This step of the workflow collects the maximum zone-centre phonon frequency without LO shift, elastic constant C13 and shear modulus of 11 crystals of space group P3m1, each calculated with PET-OMat-S using UPET 0.3.1.

| crystal | max. phonon at Γ, no LO shift (cm⁻¹) | C13 (GPa) | shear modulus (GPa) |
|---|---|---|---|
| Ga5In3N8 | 675.37 | 76 | 79.8 |
| Al2NiAu | 367.28 | 92 | 32.5 |
| MgZn3Se4 | 307.36 | 30 | 23.5 |
| ZnCd5Se3S3 | 296.52 | 35 | 16.6 |
| Cd6TeS5 | 278.20 | 34 | 16.4 |
| CoRh | 267.14 | 110 | 110.7 |
| Zn5HgTe4Se2 | 213.25 | 24 | 20.1 |
| Zn3Te2Se | 205.42 | 24 | 22.0 |
| HgCdSe2 | 168.63 | 28 | 14.8 |
| K3NaAg8 | 152.33 | 19 | 14.6 |
| InAu2PdSb | 146.52 | 78 | 10.4 |

Looking at the shear modulus column, CoRh comes out on top with 110.7 GPa and InAu2PdSb at the bottom with 10.4 GPa. The maximum zone-centre phonon frequency without LO shift mostly follows the shear modulus, so that a higher shear modulus tends to come with a higher maximum zone-centre phonon frequency without LO shift.

One exception is CoRh compared with MgZn3Se4: its shear modulus is higher, 110.7 GPa against 23.5 GPa, but its maximum zone-centre phonon frequency without LO shift of 267.14 cm⁻¹ is lower than the 307.36 cm⁻¹ of MgZn3Se4. Another case that does not follow the tendency is Zn3Te2Se compared with Cd6TeS5. With 22.0 GPa, Zn3Te2Se has the higher shear modulus of the two, against 16.4 GPa for Cd6TeS5, but its maximum zone-centre phonon frequency without LO shift of 205.42 cm⁻¹ is lower than the 278.20 cm⁻¹ found for Cd6TeS5.